### Results for crystals that contain chlorine: Young's modulus, elastic constant C12 and volume per atom

Listed below are the calculated Young's modulus, elastic constant C12 and volume per atom of 14 crystals that contain chlorine. All values come from PET-OMat-S+D3(BJ) calculations carried out in UPET 0.3.1.

```
crystal,structure,Young's modulus (GPa),C12 (GPa),volume per atom (Å³)
K2CuCl4,P4/mmm,22,4.57,28.37
Rb2ICl,P4/mmm,20,4.97,36.15
K2NiCl4,P4/mmm,26,5.05,27.80
CsNaPb2Cl6,P4/mmm,26,7.09,37.01
Cs2NaInCl6,Fm-3m,33,11.72,29.59
AlCl3,R-3c,84,11.94,20.02
Cs2NaScCl6,Fm-3m,34,12.31,28.83
CsTlICl,P4mm,9,15.53,45.36
MgCl2,R-3m,39,19.00,22.05
Mg2BrCl3,P3m1,37,22.84,23.01
Li2HCl,R-3m,59,28.55,12.27
Zn2BrCl3,P3m1,31,31.99,22.24
LaClO,P4/nmm,92,52.21,19.23
Zr2BrN2Cl,R3m,59,74.62,17.84
```

The volume per atom broadly runs against the elastic constant C12: where the elastic constant C12 is higher, the volume per atom is mostly smaller. One exception concerns CsTlICl and K2CuCl4. The elastic constant C12 is higher for CsTlICl (15.53 GPa) than for K2CuCl4 (4.57 GPa), while the volume per atom of CsTlICl, at 45.36 Å³, is larger than that of K2CuCl4, at 28.37 Å³.

The highest elastic constant C12 in the table belongs to Zr2BrN2Cl, at 74.62 GPa, and the lowest to K2CuCl4, at 4.57 GPa. The mean elastic constant C12 is 43.15 GPa for the 3 crystals that contain bromine and 15.72 GPa for the others. Not all of the crystals considered here are necessarily accessible, since calculations of this kind do not decide that, and some exist only on paper.